# Net spin moments per atom for a set of crystals that contain manganese

For 10 crystals that contain manganese, the net spin moments per atom were calculated with SCAN in VASP and collected in the table below. Before these calculations, all structures were relaxed with PBE. The mean atomic mass was worked out from the formula and was not part of the computed results.

```
crystal               net moment per atom (μB)  mean atomic mass (u)
MnCdPb2O4 (P4/mmm)                        0.00                  80.7
MnTe (I-4m2)                              0.00                  91.3
MnFeNi (Cm)                               0.00                  56.5
MnPtS2 (P-3m1)                            0.00                  78.5
Mn2Cd2N (Cmmm)                            0.00                  69.7
ScMn6Ge2Sn4 (P6/mmm)                      1.07                  76.5
MnFe2Co2Ni7 (Pmmm)                        1.47                  57.9
MnFeNiPt (Pmmm)                           2.04                  91.1
Mn6CuPt5 (Pmmm)                           2.24                 114.0
MnFe2Co (Pmmm)                            2.29                  56.4
```

The mean atomic mass was about the same for MnFeNi (56.5 u) and MnFe2Co (56.4 u), while the net spin moment per atom was not: 0.00 μB for MnFeNi, 2.29 μB for MnFe2Co. No clear connection between the mean atomic mass and the net spin moment per atom appeared in these data. The mean net spin moment per atom was 1.45 μB for the 4 crystals that contain iron and 0.55 μB for the rest.